**Crystals of three elements: effective electron mass and band gap**

The effective electron mass and band gap given here for 6 crystals of three elements are computed values. They come from PBE+D3 calculations carried out with VASP 6.6.1. Structural relaxation was done separately, using r2SCAN.

| crystal | structure | electron mass (mₑ) | band gap (eV) |
|---|---|---|---|
| AlGa2As3 | Pm | 0.06 | 0.9 |
| Al2SbAs | Pmm2 | 0.16 | 0.9 |
| CsCu2Br3 | Cmcm | 0.33 | 1.5 |
| K2SeBr6 | Fm-3m | 0.35 | 1.6 |
| KAgBr2 | P-3m1 | 0.30 | 2.3 |
| Ca5ZnO6 | P-6m2 | 0.48 | 2.4 |

- The effective electron mass of Ca5ZnO6 is the largest in this set, at 0.48 mₑ. At the other end, AlGa2As3 has an effective electron mass of 0.06 mₑ.
- The band gap generally increases with the effective electron mass. This holds for most, though not necessarily all, of the crystals.
- CsCu2Br3 and KAgBr2 run against this trend. CsCu2Br3 has the larger effective electron mass (0.33 mₑ against 0.30 mₑ). Yet its band gap is smaller, at 1.5 eV against 2.3 eV.

With PBE+D3, calculated band gaps tend to come out smaller than measured band gaps.